Tellurium-doped crystals: maximum gap near the Fermi level, distance to the site's neighbours and change in volume per atom

The following table contains calculated values: the maximum gap near the Fermi level, distance to the site's neighbours and change in volume per atom of 8 tellurium-doped crystals, obtained with PBE in Quantum ESPRESSO.

```
crystal,crystal structure,defect,max. gap near the Fermi level (eV),mean distance to neighbours (Å),change in volume (%)
Al2SbAs,R3m,"Te-doped, cell of 28 atoms",0.54,2.74,0.298
BaCa2AsP,P4mm,"Te-doped, cell of 30 atoms",1.64,3.11,2.934
BaClF,P4/nmm,"Te-doped, cell of 24 atoms",3.57,3.44,3.463
RbI,rock salt,"Te-doped, cell of 32 atoms",2.94,3.77,0.244
KBr,R-3m,"Te-doped, −2.4% biaxial strain in the (111) plane, cell of 32 atoms",3.05,3.45,1.481
TlCl,rock salt,"Te-doped, cell of 32 atoms",1.82,3.32,0.193
Al4Sb3P,P-43m,"Te-doped, cell of 32 atoms",0.82,2.76,0.258
GaP,zinc blende,"Te-doped, cell of 32 atoms",1.29,2.69,3.248
```

Of the crystals listed, Te-doped BaClF has the largest maximum gap near the Fermi level, 3.57 eV, and Te-doped Al2SbAs the smallest, 0.54 eV. On the whole, the crystals with the larger distance to the site's neighbours are also those with the larger maximum gap near the Fermi level.

Te-doped RbI and Te-doped BaClF form an exception: with distance to the site's neighbours values of 3.77 Å and 3.44 Å, the maximum gap near the Fermi level of Te-doped RbI (2.94 eV) is smaller than that of Te-doped BaClF (3.57 eV). A mean maximum gap near the Fermi level of 1.25 eV is found for the 3 crystals that contain phosphorus, compared with 2.38 eV for the rest.